## Point defects in crystals that contain nitrogen: distance to the site's neighbours and change in volume per atom

All values in the table are calculated. They cover the distance to the site's neighbours and change in volume per atom of 11 point defects in crystals that contain nitrogen and come from PBE runs in VASP 6.6.1.

```
crystal  crystal structure                                                              defect  mean distance to neighbours (Å)  change in volume (%)
Ga2PN                 P3m1                                                              25% Si                             1.75                −1.454
Al2PN                  R3m                                                            12.5% Si                             1.83                −1.584
ZnGeN2                 R3m                                                            14.3% Ag                             2.19                 1.726
Hf3CN2               P-3m1                  8.33% Zr, +0.8% biaxial strain in the (0001) plane                             2.31                 0.142
TaNbCN                P3m1                     25% O, −0.5% biaxial strain in the (0001) plane                             2.28                 0.803
Ti4AlN5               R-3m                                                               20% O                             2.22                 0.955
NbN              NiAs type                                                             12.5% P                             2.36                 6.435
Nb2CN                 Imm2                                                             12.5% S                             2.39                 2.632
Hf6NbN7               R-3m                                                             4.76% O                             2.36                 0.163
ZnSiN2                 R3m  Ga-doped, −1% biaxial strain in the (0001) plane, cell of 28 atoms                             1.94                −0.304
ZrHf3N4              Pm-3m                                          Ti-doped, cell of 32 atoms                             2.22                −1.194
```

Of these crystals, NbN with 12.5% P has the largest change in volume per atom, at 6.435 %, whilst Al2PN with 12.5% Si has the smallest change in volume per atom, at −1.584 %. Crystals with a larger distance to the site's neighbours tend to have a larger change in volume per atom as well. Not every pair fits. Hf3CN2 with 8.33% Zr has a distance to the site's neighbours of 2.31 Å and ZnGeN2 with 14.3% Ag one of 2.19 Å, yet the change in volume per atom of Hf3CN2 with 8.33% Zr (0.142 %) is smaller than that of ZnGeN2 with 14.3% Ag (1.726 %). The mean change in volume per atom is 2.508 % for the 4 crystals that contain niobium and −0.245 % for the others.